# Table of band gap, lattice parameter a, density and density of states near the Fermi level: crystals of space group I-42m that contain oxygen

This page collects calculated values of band gap, lattice parameter a, density and density of states near the Fermi level for 6 crystals of space group I-42m that contain oxygen. All calculations were carried out in VASP with LDA.

| crystal | band gap (eV) | a (Å) | density (g/cm³) | DOS within 0.2 eV of the Fermi level (states/eV per atom) |
|---|---|---|---|---|
| Cu2SiO4 | 0.0 | 5.08 | 4.88 | 0.483 |
| Co2SiO4 | 0.0 | 4.53 | 4.30 | 0.622 |
| Fe2SiO4 | 0.0 | 5.19 | 4.29 | 0.731 |
| CaRu2PbO6 | 0.0 | 5.48 | 7.94 | 0.753 |
| BaCaRu2O6 | 0.0 | 5.52 | 6.78 | 0.801 |
| SrCaRu2O6 | 0.0 | 5.45 | 6.27 | 0.843 |

The densities and lattice parameters a broadly follow each other: where the density is higher, the lattice parameter a is mostly larger too. The trend does not hold for Cu2SiO4 and Fe2SiO4. Although the density of Cu2SiO4 is higher (4.88 g/cm³ compared with 4.29 g/cm³), its lattice parameter a of 5.08 Å is smaller than the 5.19 Å of Fe2SiO4.